The table gives volume per atom and net spin moment per atom for 10 crystals of space group C2/m, calculated with PBEsol in the unnamed plane-wave code.

```
crystal    volume per atom (Å³)  net moment per atom (μB)
FeNi                       10.8                      1.57
Co3Ni8Pt                   10.9                      0.89
Fe5Co2                     11.0                      2.27
Fe3Ni8Pt                   11.1                      1.19
CoNi2Rh                    11.4                      0.94
Mn2NiIr                    11.8                      0.00
Mn2PtIr                    12.7                      0.75
EuZrC4                     12.8                      1.09
CoW7                       15.2                      0.23
Ba2CuP2O8                  15.8                      0.08
```

As a rule, though with exceptions, a crystal with a larger volume per atom here has a smaller net spin moment per atom. One exception: Fe3Ni8Pt has a larger volume per atom than Co3Ni8Pt, 11.1 Å³ against 10.9 Å³, but a larger net spin moment per atom, 1.19 μB against 0.89 μB. At the top of the range in volume per atom stands Ba2CuP2O8, with 15.8 Å³. At the bottom stands FeNi, with 10.8 Å³.